For 8 crystals of space group P-4m2, I calculated the lattice parameter a and basal-plane phonon-limited hole mobility at 300 K with r2SCAN in VASP. The results are in the table below. Mobilities combine HSE06 bands (VASP) with GGA electron–phonon couplings (Quantum ESPRESSO).

| crystal | a (Å) | basal-plane phonon-limited hole mobility at 300 K (cm²/(V s)) |
|---|---|---|
| Mg2TeSe | 4.3895 | 53.4 |
| MgCdSe2 | 4.2786 | 30.0 |
| MgCdS2 | 4.0858 | 20.1 |
| AlGa2InP4 | 3.9320 | 195.2 |
| MgGeP2 | 3.8457 | 77.8 |
| Be2TeSe | 3.8369 | 516.5 |
| Be2SeS | 3.5509 | 243.0 |
| InBN2 | 2.9342 | 83.2 |

The basal-plane phonon-limited hole mobility at 300 K is highest for Be2TeSe and lowest for MgCdS2, at 516.5 cm²/(V s) and 20.1 cm²/(V s). There is a general tendency for the basal-plane phonon-limited hole mobility at 300 K to be lower where the lattice parameter a is larger. For Mg2TeSe and MgCdS2 the tendency is reversed. The lattice parameter a is 4.3895 Å for Mg2TeSe and 4.0858 Å for MgCdS2, while the basal-plane phonon-limited hole mobility at 300 K is 53.4 cm²/(V s) and 20.1 cm²/(V s), so that the basal-plane phonon-limited hole mobility at 300 K of Mg2TeSe is higher despite its larger lattice parameter a.